Values of change in volume per atom, substitution energy and distance to the site's neighbours for point defects in crystals that contain nickel

This table contains calculated change in volume per atom, substitution energy and distance to the site's neighbours for 9 point defects in crystals that contain nickel. Method: PBE. Code: unnamed code.

| crystal | crystal structure | defect | change in volume (%) | substitution energy (eV) | mean distance to neighbours (Å) |
|---|---|---|---|---|---|
| MgNi3C | Pm-3m | B-doped, cell of 35 atoms | 0.601 | −0.553 | 1.96 |
| CoNi4Si10 | Immm | Zn-doped, cell of 30 atoms | 3.119 | 3.053 | 2.48 |
| Ni5Pt3Si8 | Pm | Mn-doped, cell of 32 atoms | −0.144 | 0.142 | 2.55 |
| Ti2CoNiSi8 | Cmmm | Mn-doped, cell of 24 atoms | −2.258 | 1.181 | 2.55 |
| FeNi3 | I4/mmm | Pt-doped, cell of 32 atoms | 1.322 | 0.045 | 2.56 |
| In2Ni3S2 | R-3m | Al-doped, cell of 28 atoms | −1.712 | −0.012 | 2.61 |
| V2CoNiSi2 | P-4m2 | Ta-doped, cell of 24 atoms | 1.717 | −0.023 | 2.63 |
| NiPdPt2Si4 | Pm | Cu-doped, cell of 32 atoms | 0.681 | 1.143 | 2.63 |
| Ni3Pt2 | C2/m | Zn-doped, cell of 30 atoms | 0.591 | −0.671 | 2.66 |

Of the crystals listed, Zn-doped CoNi4Si10 has the largest change in volume per atom (3.119 %) and Mn-doped Ti2CoNiSi8 the smallest (−2.258 %). Within this set, the substitution energy gives no useful indication of the change in volume per atom.

Defects: neutral. Reference for exchanged atoms: the pure elements.